Calculated values (r2SCAN+rVV10, VASP) of the layer spacing, band gap and electron affinity are listed for 7 sheets that contain tellurium.

```
crystal                            form  layer spacing (Å)  band gap (eV)  electron affinity (eV)
MoTe2                          2 layers               7.17          1.111                     3.9
InTe                           3 layers               8.97          1.069                     4.1
Sn2TeSe                        2 layers               5.99          1.026                     3.5
Ge2TeSe                        2 layers               6.06          0.971                     3.5
Bi2Te3    parallel, Te over a deeper Te              10.54          0.880                     4.4
SnTe                           3 layers               6.16          0.633                     3.7
PbSb2Te4                       2 layers              14.19          0.625                     4.3
```

Electron affinity and layer spacing mostly rise together: a larger electron affinity usually means a larger layer spacing. Bi2Te3 and PbSb2Te4 go against this. Bi2Te3 has the larger electron affinity (4.4 eV against 4.3 eV), yet its layer spacing is smaller: 10.54 Å against 14.19 Å.